# Table of net spin moment per atom and degree of spin polarisation near the Fermi level for crystals of two elements

The values in the following table are the net spin moment per atom and degree of spin polarisation near the Fermi level of 7 crystals of two elements. I obtained them from rSCAN calculations carried out in VASP. Before these calculations I relaxed the crystal structures with a different method, PBEsol. Of the quantities listed, only the mean atomic mass is not a calculated value, because it is given by the formula.

| crystal | structure | net moment per atom (μB) | mean atomic mass (u) | degree of spin polarisation (%) |
|---|---|---|---|---|
| GdMg2 | cubic Laves | 2.84 | 68.62 | 16.28 |
| Mn5Cu3 | I4/mmm | 2.21 | 58.17 | 33.77 |
| FeAs | NiAs type | 0.80 | 65.38 | 42.24 |
| Mn3Fe5 | Im-3m | 1.84 | 55.50 | 46.29 |
| Mn3Ga | I4/mmm | 0.47 | 58.63 | 59.54 |
| Co2Rh | C2/m | 1.56 | 73.59 | 61.49 |
| CoPd3 | P4/mmm | 0.77 | 94.55 | 63.31 |

No crystal here exceeds the degree of spin polarisation near the Fermi level of CoPd3, which is 63.31 %, and none falls below that of GdMg2, which is 16.28 %. Where one crystal has a larger net spin moment per atom than another, its degree of spin polarisation near the Fermi level is usually lower. The degree of spin polarisation near the Fermi level of Mn3Fe5 is higher than that of FeAs (46.29 % against 42.24 %), even though Mn3Fe5 has the larger net spin moment per atom (1.84 μB against 0.80 μB).